# Copper-doped crystals: distance to the site's neighbours, change in volume per atom and density of states near the Fermi level

We now look at 7 copper-doped crystals. Their distance to the site's neighbours, change in volume per atom and density of states near the Fermi level, as given below, come from PBE calculations carried out in Quantum ESPRESSO.

<table>
<tr><th>crystal</th><th>crystal structure</th><th>defect</th><th>mean distance to neighbours (Å)</th><th>change in volume (%)</th><th>DOS within 0.4 eV of the Fermi level (states/eV per atom)</th></tr>
<tr><td>MgAu</td><td>CsCl type</td><td>Cu-doped, cell of 32 atoms</td><td>2.84</td><td>−0.7</td><td>0.29</td></tr>
<tr><td>Al2CoRu</td><td>Heusler</td><td>Cu-doped, cell of 32 atoms</td><td>2.57</td><td>−0.2</td><td>0.42</td></tr>
<tr><td>CaAg</td><td>Cmcm</td><td>Cu-doped, cell of 24 atoms</td><td>3.07</td><td>−1.1</td><td>0.56</td></tr>
<tr><td>Fe</td><td>bcc</td><td>Cu-doped, cell of 32 atoms</td><td>2.48</td><td>0.9</td><td>0.94</td></tr>
<tr><td>Co</td><td>fcc</td><td>Cu-doped, cell of 27 atoms</td><td>2.51</td><td>0.1</td><td>1.08</td></tr>
<tr><td>LaRu2</td><td>cubic Laves</td><td>Cu-doped, cell of 24 atoms</td><td>2.74</td><td>−0.4</td><td>1.29</td></tr>
<tr><td>Ni7Pt</td><td>Fm-3m</td><td>Cu-doped, cell of 32 atoms</td><td>2.56</td><td>0.2</td><td>1.50</td></tr>
</table>

Among these crystals, Cu-doped CaAg has the largest distance to the site's neighbours, at 3.07 Å, and Cu-doped Fe the smallest distance to the site's neighbours, at 2.48 Å. There is a general tendency for the change in volume per atom to be smaller in crystals whose distance to the site's neighbours is larger. An exception appears with Cu-doped Ni7Pt and Cu-doped Co. The change in volume per atom of Cu-doped Ni7Pt is larger (0.2 %, against 0.1 % for Cu-doped Co), even though Cu-doped Ni7Pt has the larger distance to the site's neighbours (2.56 Å, against 2.51 Å).